The following table collects calculated values of the maximum shift of a host atom and density of states near the Fermi level for 8 palladium interstitials. Each value was obtained with PBEsol, as implemented in the unnamed plane-wave code.

\begin{tabular}{lrrrr}
\hline
crystal & crystal structure & defect & max. shift of a host atom (Å) & DOS within 0.4 eV of the Fermi level (states/eV per atom) \\
\hline
PdSi & Pnma & Pd interstitial, cell of 33 atoms & 0.352 & 0.270 \\
PdTe & NiAs type & Pd interstitial, cell of 33 atoms & 0.186 & 0.494 \\
TiPd5Si & P4/mmm & Pd interstitial, cell of 29 atoms & 0.168 & 0.344 \\
La2CdPd2 & P4/mbm & Pd interstitial, cell of 31 atoms & 0.567 & 0.604 \\
NiPdSi4 & R-3m & Pd interstitial, cell of 25 atoms & 2.388 & 0.349 \\
AgPd2Sn & P4/mmm & Pd interstitial, cell of 33 atoms & 0.497 & 0.458 \\
Cd3Pd & Cu3Au type & Pd interstitial, cell of 33 atoms & 1.180 & 0.315 \\
PdPtSi2 & P2\_1/m & Pd interstitial, −3\% biaxial strain in the (010) plane, cell of 33 atoms & 0.448 & 0.221 \\
\hline
\end{tabular}

The density of states near the Fermi level ranges from 0.221 states/eV per atom for the Pd interstitial in PdPtSi2 to 0.604 states/eV per atom for the Pd interstitial in La2CdPd2. No clear trend connects the density of states near the Fermi level with the maximum shift of a host atom here.